The table lists the substitution energy and distance to the site's neighbours of 17 lead-doped crystals. All values were calculated with MACE-MPA-0+D3(BJ) in MACE.

| crystal | crystal structure | defect | substitution energy (eV) | mean distance to neighbours (Å) |
|---|---|---|---|---|
| ScSbTe3 | – | Pb-doped, sheet, cell of 20 atoms | 2.4 | 3.173 |
| GaAgTe2 | I-42d | Pb-doped, cell of 32 atoms | 0.7 | 3.098 |
| BiSbTe2 | P3m1 | Pb-doped, cell of 36 atoms | 0.2 | 3.033 |
| InSb | zinc blende | Pb-doped, cell of 32 atoms | 0.7 | 2.944 |
| GaAlSb2 | P-4m2 | Pb-doped, cell of 32 atoms | 0.9 | 2.888 |
| BiSI | Pnma | Pb-doped, cell of 24 atoms | 0.1 | 2.873 |
| GaTe | P-6m2 | Pb-doped, cell of 32 atoms | 0.9 | 2.820 |
| Al4GaSb2As3 | Imm2 | Pb-doped, cell of 30 atoms | 1.4 | 2.775 |
| GaInSe2 | P-6m2 | Pb-doped, cell of 32 atoms | 1.1 | 2.764 |
| GaInSeS | R3m | Pb-doped, cell of 28 atoms | 1.0 | 2.653 |
| Al4AsP3 | Amm2 | Pb-doped, cell of 32 atoms | 2.2 | 2.634 |
| CdGeP2 | I-42d | Pb-doped, cell of 32 atoms | 1.3 | 2.606 |
| MnAlFe2 | Immm | Pb-doped, +0.75% biaxial strain in the (100) plane, cell of 32 atoms | 3.1 | 2.568 |
| GaInN2 | R3m | Pb-doped, cell of 28 atoms | 2.5 | 2.295 |
| Ga6AsN5 | P31m | Pb-doped, cell of 36 atoms | 2.6 | 2.291 |
| AlInO3 | R32 | Pb-doped, cell of 40 atoms | 2.6 | 2.260 |
| ScAl2InN4 | I-4 | Pb-doped, −1% biaxial strain in the (001) plane, cell of 32 atoms | 1.9 | 2.231 |

Among these crystals, the distance to the site's neighbours is largest for Pb-doped ScSbTe3 (3.173 Å). It is smallest for Pb-doped ScAl2InN4 (2.231 Å). Crystals with a larger distance to the site's neighbours mostly have a lower substitution energy. Pb-doped ScSbTe3 and Pb-doped GaTe form an exception. Pb-doped ScSbTe3 has the larger distance to the site's neighbours of the two, with 3.173 Å against 2.820 Å. Its substitution energy, however, is higher, with 2.4 eV against 0.9 eV. The tendency also fails for Pb-doped MnAlFe2 and Pb-doped ScAl2InN4. Here Pb-doped MnAlFe2 has a larger distance to the site's neighbours (2.568 Å versus 2.231 Å). Its substitution energy, however, is higher (3.1 eV versus 1.9 eV). The 3 crystals that contain nitrogen have a mean distance to the site's neighbours of 2.272 Å. The remaining crystals have a mean of 2.792 Å. Every defect is neutral. The pure elements serve as the source and sink of the exchanged atoms.